Calculated minimum direct gaps of crystals that contain cadmium

Calculations with HLE17 in VASP 6.6.1 gave the minimum direct gaps shown here for 8 crystals that contain cadmium. All structures had been relaxed with HSE06 before these calculations. Mean atomic masses are taken from the formulas, not from the calculations.

| crystal | mean atomic mass (u) | minimum direct gap (eV) |
|---|---|---|
| InCdSbSe (R3m) | 107 | 0.2 |
| CdGeP2 (I-42d) | 62 | 1.1 |
| AlCdSbSe (R3m) | 85 | 1.2 |
| Sr2MgCd3Bi2Sb2 (Cm) | 120 | 0.3 |
| Mg2ZnCdTe4 (Cm) | 92 | 2.1 |
| GaCdSbSe (R3m) | 96 | 0.4 |
| CdCu2SiS4 (Pmn2_1) | 49 | 2.0 |
| Zn3Cd2Se4S (R3m) | 77 | 1.7 |

- A higher mean atomic mass mostly goes with a smaller minimum direct gap in this set.
- An exception is Mg2ZnCdTe4: its mean atomic mass is higher than that of CdGeP2 (92 u against 62 u), but its minimum direct gap is larger (2.1 eV against 1.1 eV).
- Mean minimum direct gap: 0.5 eV for the 4 crystals that contain antimony, 1.7 eV for the rest.